**Data on carbon vacancies: defect formation energy, maximum shift of a host atom and outward shift of the neighbours**

For each of 7 carbon vacancies, the table gives the defect formation energy, maximum shift of a host atom and outward shift of the neighbours as calculated with PET-OMat-S in UPET.

| crystal | crystal structure | defect | defect formation energy (eV) | max. shift of a host atom (Å) | mean outward shift of neighbours (Å) |
|---|---|---|---|---|---|
| SiC4 | R3m | C vacancy (site 1 of 8), cell of 39 atoms | 3.985 | 0.213 | 0.202 |
| Si7C | Amm2 | C vacancy, cell of 31 atoms | 2.761 | 0.352 | 0.053 |
| Ga13C2 | R-3m | C vacancy, cell of 29 atoms | 0.927 | 0.293 | -0.263 |
| Ti2Ta3C5 | C2/m | C vacancy (site 3 of 3), cell of 29 atoms | 0.657 | 0.086 | 0.082 |
| HfTaNbC3 | I4mm | C vacancy (next to 1 Hf, 1 Nb and 4 Ta), cell of 29 atoms | 0.518 | 0.116 | 0.100 |
| Nb6C5N | P-31m | C vacancy (site 1 of 3), cell of 35 atoms | 0.507 | 0.099 | 0.039 |
| NbC | rock salt | C vacancy, cell of 53 atoms | -1.318 | 0.108 | 0.108 |

No clear pattern links the outward shift of the neighbours to the maximum shift of a host atom in these data. The values of outward shift of the neighbours span the interval between the C vacancy in Ga13C2, with -0.263 Å, and the C vacancy in SiC4, with 0.202 Å.

Each defect is neutral. Its energy is given for exchange of atoms with the pure elements.